This table collects calculated density of states near the Fermi level, net spin moment per atom and degree of spin polarisation near the Fermi level for 11 crystals that contain lanthanum, obtained with LDA in VASP. The calculations used crystal structures that had been relaxed beforehand with PBEsol. The column for mean atomic mass follows from the formula of each crystal and does not depend on the calculations.

```
crystal	DOS within 0.2 eV of the Fermi level (states/eV per atom)	net moment per atom (μB)	degree of spin polarisation (%)	mean atomic mass (u)
La2FeO4 (I4/mmm)	0.3	0.38	54	57
La2CrO4 (I4/mmm)	0.3	0.33	65	56
LaCrGe3 (P6_3/mmc)	0.4	0.24	37	82
LaMnSi2 (Cmcm)	0.6	0.43	23	63
LaLuFe2O6 (R32)	0.7	0.51	57	52
LaMnRuSi2 (I-4m2)	0.7	0.47	27	70
LaRu2BiO6 (R32)	0.7	0.16	25	65
LaMnAs (P4/nmm)	0.8	0.32	69	90
LaTiPb4 (P6/mmm)	1.0	0.27	14	169
LaMnGa2 (P4/mmm)	1.0	0.73	40	83
LaCeMg2 (Heusler)	3.6	0.21	66	82
```

In this table, the mean atomic mass and the degree of spin polarisation near the Fermi level show no clear relation.

These calculations do not show whether all of these crystals can be made, and some of them exist only on paper.